For 12 crystals of space group Pmm2, the maximum atomic spin moments were calculated with WC, using FLEUR MaX-R8.1, and the results are collected in the table. Structural relaxation was not part of these runs. It had been done before, with PBEsol. No calculation enters the mean atomic mass, which follows from the composition given by each formula.

```
crystal,max. spin moment of an atom (μB),mean atomic mass (u)
Fe2CoNiB4,0.731,34.1
MnFeNiPd,3.337,69.0
CoRhRu2,0.902,91.0
MnFePdPt,3.527,103.1
Ni2AgAu,0.381,105.6
CoCuAg2,1.655,84.6
Fe4Co3Ni,2.492,57.4
Co3Ni3Cu2,1.677,60.0
FeCo2Ni4Au,2.679,75.7
MnFeCoNi5,3.003,57.9
Fe3Co4Pd4Pt,2.989,85.3
MnCoNiPd,3.239,69.7
```

The largest maximum atomic spin moment in this set belongs to MnFePdPt (3.527 μB) and the smallest to Ni2AgAu (0.381 μB). Sorting by maximum atomic spin moment does not put the mean atomic mass values into any recognisable order.